We report here the lattice parameter a, formation energy and density of 13 crystals of space group R3. Each value comes from a revPBE calculation run in SIESTA.

| crystal | a (Å) | formation energy (eV/atom) | density (g/cm³) |
|---|---|---|---|
| Ru4Si3Ge | 6.758 | -0.5034 | 8.41 |
| Co4Si3Ge | 6.355 | -0.4235 | 7.11 |
| LuGa3O6 | 5.281 | -2.0429 | 7.04 |
| Ni4Si3Ge | 6.467 | -0.2965 | 6.68 |
| KLiTa2O6 | 5.652 | -2.6519 | 6.42 |
| Ga3InO6 | 5.256 | -1.5614 | 6.24 |
| AlGaIn2O6 | 5.317 | -1.7682 | 6.20 |
| AlGa3O6 | 5.051 | -1.9325 | 5.52 |
| NaLiTaNbO6 | 5.450 | -2.5410 | 5.52 |
| ScGa3O6 | 5.193 | -2.0737 | 5.36 |
| BaCo2SbAsO8 | 5.161 | -1.2762 | 5.01 |
| BaCo2AsPO8 | 4.947 | -1.6341 | 4.70 |
| Li2NbVO6 | 5.175 | -2.3694 | 3.92 |

The lattice parameter a ranges from 4.947 Å for BaCo2AsPO8 to 6.758 Å for Ru4Si3Ge. The lattice parameter a and the density tend to rise together: a larger lattice parameter a usually comes with a higher density. An exception is found in NaLiTaNbO6 and Ga3InO6. The lattice parameter a is 5.450 Å for NaLiTaNbO6 and 5.256 Å for Ga3InO6, so NaLiTaNbO6 has the larger lattice parameter a, while its density, 5.52 g/cm³, is lower than that of Ga3InO6, 6.24 g/cm³. Among the entries, 3 contain germanium. Their mean lattice parameter a is 6.527 Å, compared with 5.248 Å for the rest.

As revPBE usually yields slightly larger volumes than measured, the resulting densities are slightly lower than measured ones.